## Crystals of space group P-4m2: lattice parameter a and minimum direct gap

For this table we took 6 crystals of space group P-4m2 and ran PBEsol+D3(BJ) calculations in Quantum ESPRESSO to get their lattice parameter a and minimum direct gap. The mean atomic mass in the table was not a calculated result. It followed directly from the formula.

| crystal | mean atomic mass (u) | a (Å) | minimum direct gap (eV) |
|---|---|---|---|
| GaAlN2 | 31 | 3.13 | 2.89 |
| GaAlP2 | 40 | 3.83 | 1.49 |
| CdZnS2 | 60 | 3.88 | 1.44 |
| GaAlAs2 | 62 | 3.98 | 1.15 |
| ZnCdTe2 | 108 | 4.37 | 0.97 |
| GaAlSb2 | 85 | 4.29 | 0.63 |

For lattice parameter a, the range ran from 3.13 Å for GaAlN2 up to 4.37 Å for ZnCdTe2. We ranked the crystals by mean atomic mass and then by lattice parameter a and got the same order both times, crystal for crystal.